### Crystals that contain cadmium: Debye temperature, shear modulus and formation energy

I ran SevenNet-l3i5+D3(BJ) calculations in SevenNet for 10 crystals that contain cadmium, and the table gives the resulting Debye temperature, shear modulus and formation energy.

| crystal | elastic Debye temperature (K) | shear modulus (GPa) | formation energy (eV/atom) |
|---|---|---|---|
| BeCd3Te2Se2 (P3m1) | 168.04 | 13 | -0.4008 |
| Cs2CdSeSO6 (R3m) | 231.89 | 16 | -1.4720 |
| Cd4SiGeO8 (P2/m) | 414.17 | 55 | -1.5399 |
| Li2CdGeSe4 (I-42m) | 190.22 | 12 | -0.7503 |
| Mg4CdO5 (Immm) | 662.89 | 89 | -2.4280 |
| Mg3CdO4 (P-43m) | 420.00 | 35 | -2.2452 |
| InCdAgSe3 (Cm) | 155.53 | 11 | -0.4136 |
| CdPdO3 (Cc) | 229.33 | 17 | -0.4482 |
| CdAg2GeSe4 (I-42m) | 143.54 | 9 | -0.2434 |
| ZnCdSe2 (P3m1) | 182.81 | 14 | -0.5807 |

The highest formation energy in the table belongs to CdAg2GeSe4 (-0.2434 eV/atom), and the lowest to Mg4CdO5 (-2.4280 eV/atom). Crystals with a higher formation energy tend to have a lower Debye temperature, although the trend is not strict. One departure from the trend: BeCd3Te2Se2 has a higher formation energy than InCdAgSe3 (-0.4008 eV/atom versus -0.4136 eV/atom), while its Debye temperature is higher (168.04 K versus 155.53 K). Averaged over the 5 crystals that contain oxygen, the formation energy is -1.6267 eV/atom. For the rest of the table the mean is -0.4778 eV/atom.